**Computed maximum gap near the Fermi level and maximum atomic spin moment of selected point defects in crystals that contain oxygen**

Calculations with B3LYP in VASP 6.6.1 provide the maximum gap near the Fermi level and maximum atomic spin moment of the 16 point defects in crystals that contain oxygen compiled below. The calculations used structures previously relaxed with r2SCAN.

| crystal | crystal structure | defect | max. gap near the Fermi level (eV) | max. spin moment of an atom (μB) |
|---|---|---|---|---|
| ScZnGaO4 | R3m | N-doped, cell of 28 atoms | 2.600 | 0.559 |
| BiFeO3 | R3c | Ni-doped, cell of 30 atoms | 2.112 | 4.032 |
| TiVO3 | R3c | Mg-doped, cell of 40 atoms | 1.308 | 2.272 |
| NbInO4 | P2/c | Ti-doped, cell of 24 atoms | 4.042 | 0.182 |
| AlFeBi2O6 | R3 | Sn-doped, cell of 40 atoms | 1.848 | 4.119 |
| HfSn3O8 | C222 | 12.5% N | 3.136 | 0.626 |
| MnCO3 | R-3c | Mn vacancy, cell of 39 atoms | 2.507 | 4.578 |
| NaO | P-62m | N-doped, cell of 36 atoms | 1.838 | 0.510 |
| HfVO4 | Pmn2_1 | Bi-doped, cell of 24 atoms | 2.236 | 1.009 |
| SiO2 | C2/c | Ag-doped, cell of 24 atoms | 4.598 | 0.452 |
| AlGaO3 | R32 | 12.5% Zn | 4.993 | 0.113 |
| TaVO5 | P4/nmm | Sn-doped, cell of 28 atoms | 2.970 | 0.082 |
| Al2O3 | C2/m | Ge-doped, cell of 30 atoms | 3.288 | 0.384 |
| Ba2TaGaO6 | Fm-3m | In-doped, cell of 40 atoms | 2.797 | 0.513 |
| MgCr2O4 | spinel | 25% Mn | 2.408 | 3.718 |
| Ag2O3 | Fdd2 | Pd-doped, cell of 30 atoms | 1.769 | 0.634 |

The maximum atomic spin moment of the Mn vacancy in MnCO3, 4.578 μB, is the largest maximum atomic spin moment in the set. At the other end lies Sn-doped TaVO5, with 0.082 μB. In most cases, the maximum gap near the Fermi level is smaller where the maximum atomic spin moment is larger. The Mn vacancy in MnCO3 and Pd-doped Ag2O3 depart from this tendency. The Mn vacancy in MnCO3 has the larger maximum atomic spin moment (4.578 μB against 0.634 μB), yet its maximum gap near the Fermi level (2.507 eV) is larger than that of Pd-doped Ag2O3 (1.769 eV).